All values below come from PET-OMAD-S calculations in UPET and give the minimum optical phonon frequency and elastic constant C13 of 13 crystals of space group P4/mmm that contain phosphorus.

\begin{tabular}{lrr}
\hline
crystal & min. optical phonon at Γ (cm⁻¹) & C13 (GPa) \\
\hline
LiCu4As2P & -81.54 & 40 \\
Mg3Cu2P2S & 83.85 & 56 \\
Ag6AsP & 33.47 & 93 \\
Ba2InPO6 & -616.59 & 69 \\
YPbPS & 51.12 & 25 \\
Li2PbPN & -107.17 & 27 \\
Li6AsP & 75.38 & 26 \\
Mg2PbPBr3 & 14.63 & 17 \\
In2Pt8P & 43.96 & 168 \\
Cs2AuPBr6 & -74.05 & 15 \\
Mg3Ag2P2S & 40.79 & 58 \\
Sc5GaP6 & 25.69 & 36 \\
Cu6AsP & 83.01 & 111 \\
\hline
\end{tabular}

At the top in elastic constant C13 stands In2Pt8P with 168 GPa, at the bottom Cs2AuPBr6 with 15 GPa. The elastic constant C13 and the minimum optical phonon frequency show no clear relation here. Averaged over the 3 crystals that contain lead, the elastic constant C13 is 23 GPa. The others average 67 GPa. A negative value in the table stands for an imaginary frequency. Any imaginary frequency shows that the structure is not stable in this form. These calculations do not show whether all of these crystals can be made. Some exist only on paper.